### Debye temperature, maximum zone-centre phonon frequency without LO shift and longitudinal speed of sound for a set of crystals that contain aluminium: calculated values

The following table contains 14 crystals that contain aluminium. For each, the Debye temperature, maximum zone-centre phonon frequency without LO shift and longitudinal speed of sound were computed with PET-OMAD-S in UPET 0.3.1.

| crystal | elastic Debye temperature (K) | max. phonon at Γ, no LO shift (cm⁻¹) | longitudinal speed of sound (km/s) |
|---|---|---|---|
| Al3Ga2BN6 (P3m1) | 638 | 1118.9 | 8.34 |
| AlMo3C2 (P6_3/mmc) | 527 | 696.0 | 6.71 |
| YSc2AlN4 (Cm) | 753 | 652.4 | 8.49 |
| TiAlN2 (P-4m2) | 682 | 651.5 | 8.91 |
| AlInB4Sb6 (Cm) | 305 | 562.9 | 4.63 |
| AlAgS2 (I-42d) | 264 | 432.5 | 4.91 |
| Al6CuRu2 (C2/m) | 431 | 426.0 | 6.03 |
| AlCo (P2_13) | 522 | 413.4 | 6.73 |
| TiAl2Ru3 (P4/mmm) | 486 | 344.2 | 6.38 |
| AlPd (P2_13) | 401 | 333.5 | 5.54 |
| Al3Cu2Ag (P2/m) | 375 | 319.7 | 5.33 |
| Mg4AlSb (R-3m) | 342 | 312.6 | 5.20 |
| LuAl3 (Cu3Au type) | 380 | 255.8 | 4.80 |
| AlGaBi2 (P4/mmm) | 127 | 143.7 | 2.71 |

The maximum zone-centre phonon frequency without LO shift ranges from 143.7 cm⁻¹ for AlGaBi2 to 1118.9 cm⁻¹ for Al3Ga2BN6. As a rule, the crystals whose longitudinal speed of sound is higher are also those whose maximum zone-centre phonon frequency without LO shift is higher. The tendency is not without exceptions.

One departure from the trend concerns AlPd and AlInB4Sb6. With a longitudinal speed of sound of 5.54 km/s, AlPd lies above AlInB4Sb6 at 4.63 km/s, but its maximum zone-centre phonon frequency without LO shift, 333.5 cm⁻¹, is lower than that of AlInB4Sb6, 562.9 cm⁻¹. Another exception is found for TiAl2Ru3 and AlAgS2. Although TiAl2Ru3 has the higher longitudinal speed of sound, at 6.38 km/s against 4.91 km/s, its maximum zone-centre phonon frequency without LO shift of 344.2 cm⁻¹ is lower than the 432.5 cm⁻¹ obtained for AlAgS2. Dividing the table into the 3 crystals that contain nitrogen and the remainder gives mean maximum zone-centre phonon frequencies without LO shift of 807.6 cm⁻¹ and 385.5 cm⁻¹, respectively. For Al3Ga2BN6 and YSc2AlN4, the longitudinal speed of sound values of 8.34 km/s and 8.49 km/s are nearly equal, whereas the maximum zone-centre phonon frequency without LO shift values of 1118.9 cm⁻¹ and 652.4 cm⁻¹ are not.